Calculated defect formation energy and maximum gap near the Fermi level for point defects in crystals that contain titanium

For 9 point defects in crystals that contain titanium, I calculated the defect formation energy and maximum gap near the Fermi level with PBEsol in VASP 6.6.1, and the results are in the table below.

| crystal | crystal structure | defect | defect formation energy (eV) | max. gap near the Fermi level (eV) |
|---|---|---|---|---|
| HfTiO4 | P2_12_12 | Hf-on-Ti antisite, cell of 24 atoms | −1.497 | 3.0 |
| TiO2 | Pbcn | O vacancy, cell of 23 atoms | 5.501 | 2.4 |
| Mg4ZrTiO8 | C2/m | O vacancy (next to 3 Mg and 1 Ti), cell of 27 atoms | 6.343 | 2.3 |
| TiSnPb2O6 | P4mm | Li interstitial, cell of 31 atoms | 0.024 | 2.0 |
| BaSrTi2O6 | Pmm2 | O interstitial, cell of 31 atoms | 1.546 | 1.9 |
| Li5TiP3 | C2/c | Li-on-Ti antisite, cell of 36 atoms | 3.439 | 1.1 |
| SrTiSeO2 | P4mm | Se vacancy, cell of 29 atoms | 3.053 | 0.8 |
| TiSi3C4 | R3m | Cu interstitial, cell of 33 atoms | 2.606 | 0.7 |
| TiPtGe | R3m | O interstitial, −0.5% biaxial strain in the (111) plane, cell of 25 atoms | −0.430 | 0.6 |

Between the maximum gap near the Fermi level and the defect formation energy there is no clear connection in these results. All defects here are neutral. Their energies refer to atoms exchanged with the pure elements.